## Computed transverse speed of sound and maximum zone-centre phonon frequency without LO shift, crystals of three elements

The table lists the transverse speed of sound and maximum zone-centre phonon frequency without LO shift of 15 crystals of three elements, calculated with PBEsol in the unnamed plane-wave code.

```
crystal	structure	transverse speed of sound (km/s)	max. phonon at Γ, no LO shift (cm⁻¹)
Si4GeC	P3m1	3.99	728.5
Ta3WMo2	P4/mmm	2.30	231.9
GaInSb2	C222	1.52	153.2
Cu6PtRh	P-6m2	2.01	256.6
MgHgS2	P3m1	1.79	328.5
ZrHfS4	P2_1/m	2.70	350.0
RbV2O5	Pmmn	2.70	1019.9
V2W3C5	P-6m2	4.27	745.8
WMoN2	Pmc2_1	4.26	655.8
TaPt6Mo	P-6m2	2.40	196.6
V2Ru3Ge2	R3m	3.05	278.3
Ge2SnN4	Cc	3.35	833.1
WMoC	P3m1	3.54	636.6
GaIn5As6	P31m	2.22	239.8
TaWMo2	P2/m	2.91	242.4
```

V2W3C5 has the highest transverse speed of sound in the table, 4.27 km/s, and GaInSb2 the lowest, 1.52 km/s. Most crystals with a higher maximum zone-centre phonon frequency without LO shift also show a higher transverse speed of sound. One exception is RbV2O5 against WMoC: RbV2O5 has the higher maximum zone-centre phonon frequency without LO shift (1019.9 cm⁻¹ against 636.6 cm⁻¹), yet its transverse speed of sound is lower (2.70 km/s against 3.54 km/s). Averaged over the 3 crystals that contain carbon, the transverse speed of sound is 3.93 km/s. Over the remaining crystals it is 2.60 km/s.